The calculations used PBEsol in GPAW and cover 14 crystals of space group P3m1 that contain sulfur. For each, the table gives the elastic constant C13, bulk modulus, lattice parameter a and shear modulus.

| crystal | C13 (GPa) | bulk modulus (GPa) | a (Å) | shear modulus (GPa) |
|---|---|---|---|---|
| Mg2HgTe2S | 28.12 | 41.7 | 4.400 | 13 |
| GeSn2Te2S | 30.12 | 44.0 | 4.210 | 28 |
| Mg2TeS | 31.85 | 43.8 | 4.277 | 14 |
| CdHg2Te2S | 32.08 | 45.6 | 4.455 | 14 |
| Al2CS | 32.69 | 96.6 | 3.435 | 59 |
| Ge2SnS3 | 36.10 | 51.8 | 3.847 | 31 |
| Cd2HgTeS2 | 37.56 | 52.6 | 4.272 | 15 |
| Mg3HgSe2S2 | 37.91 | 52.9 | 4.154 | 16 |
| Hg4Se3S | 38.25 | 52.7 | 4.302 | 14 |
| Hg2SeS | 40.04 | 55.2 | 4.254 | 14 |
| Zn3Cd3Se5S | 40.33 | 59.1 | 4.085 | 20 |
| Zn4TeS3 | 40.51 | 68.9 | 3.906 | 30 |
| ZnHgSeS | 43.35 | 59.1 | 4.022 | 20 |
| ZnCd2SeS2 | 43.64 | 63.1 | 4.045 | 21 |

There is a tendency for the elastic constant C13 to be higher where the bulk modulus is higher. The tendency does not hold for Al2CS and Hg2SeS. Although Al2CS has a higher bulk modulus, 96.6 GPa compared with 55.2 GPa, its elastic constant C13 of 32.69 GPa is lower than the 40.04 GPa of Hg2SeS. Averaged over the 3 crystals that contain magnesium, the bulk modulus is 46.1 GPa, against 59.0 GPa for the rest. Of all crystals listed, Al2CS has the highest bulk modulus (96.6 GPa), while Mg2HgTe2S has the lowest bulk modulus (41.7 GPa).